Listed: 13 films that contain silicon, with their ionisation energy and surface energy from PBE calculations in the unnamed code.

| crystal | crystal structure | film | ionisation energy (eV) | surface energy (J/m²) |
|---|---|---|---|---|
| Si2Ge5C3(11-20) | R3m | 6.9 Å | 4.540 | 0.6 |
| LiSiNO(100) | Pca2_1 | 7.9 Å | 5.985 | 1.5 |
| TiSiC2(11-20) | P3m1 | 8.0 Å | 4.116 | 1.9 |
| TiSiO4(100) | Cmmm | 15.7 Å | 7.467 | 0.6 |
| CaSiGe(11-20) | R3m | 9.8 Å | 3.248 | 0.9 |
| TaSi2SnC2(11-20) | P3m1 | 6.2 Å | 4.622 | 1.4 |
| SiGe2Pb(010) | Cm | 4.2 Å | 4.586 | 0.5 |
| SiGeN2O(100) | P2_1 | 9.7 Å | 6.732 | 1.6 |
| K2SiPbTe4(010) | C2/m | 6.3 Å | 3.510 | 0.1 |
| Si2GeC(110) | Pmc2_1 | 9.0 Å | 4.936 | 0.7 |
| Si3Ge2SnC2(11-20) | P3m1 | 3.6 Å | 4.667 | 0.5 |
| SiO2(001) | P4_2/mnm | 5.4 Å | 7.839 | 0.7 |
| SiGeO4(010) | P2_1/c | 8.7 Å | 8.366 | 0.8 |

The ionisation energy does not follow the surface energy in any clear way. Range of the surface energy: from 0.1 J/m² for K2SiPbTe4(010) to 1.9 J/m² for TiSiC2(11-20).